# Crystals of space group Fm-3m that contain oxygen: formation energy, density and lattice parameter a

For 10 crystals of space group Fm-3m that contain oxygen, the formation energy, density and lattice parameter a were calculated with PBE in the unnamed code and are given below. No calculation is involved in the mean atomic mass. It is fixed by the formula.

| crystal | formation energy (eV/atom) | mean atomic mass (u) | density (g/cm³) | a (Å) |
|---|---|---|---|---|
| MnHg2ReO6 | −0.92 | 73.83 | 9.9 | 7.9105 |
| LiOsPb2O6 | −1.22 | 70.76 | 9.2 | 7.9810 |
| Ba2ZrSnO6 | −2.75 | 58.06 | 6.5 | 8.3961 |
| Ba2ScSbO6 | −2.65 | 53.74 | 6.3 | 8.2899 |
| Ba2TiSnO6 | −2.64 | 53.72 | 6.5 | 8.1924 |
| LiOsSn2O6 | −1.13 | 53.06 | 7.2 | 7.8903 |
| Ba2ZrTiO6 | −3.19 | 50.97 | 6.1 | 8.2384 |
| Sr2ZrSnO6 | −2.72 | 48.12 | 5.6 | 8.2738 |
| Ca2CuOsO6 | −1.61 | 42.99 | 5.9 | 7.8531 |
| Mg2TaAlO6 | −2.45 | 35.25 | 5.3 | 7.6327 |

Across the table, the formation energy largely falls as the lattice parameter a rises. MnHg2ReO6 and Mg2TaAlO6 do not follow this: MnHg2ReO6 has the larger lattice parameter a (7.9105 Å against 7.6327 Å), but its formation energy is higher (−0.92 eV/atom against −2.45 eV/atom). The lattice parameter a ranges from 7.6327 Å for Mg2TaAlO6 to 8.3961 Å for Ba2ZrSnO6.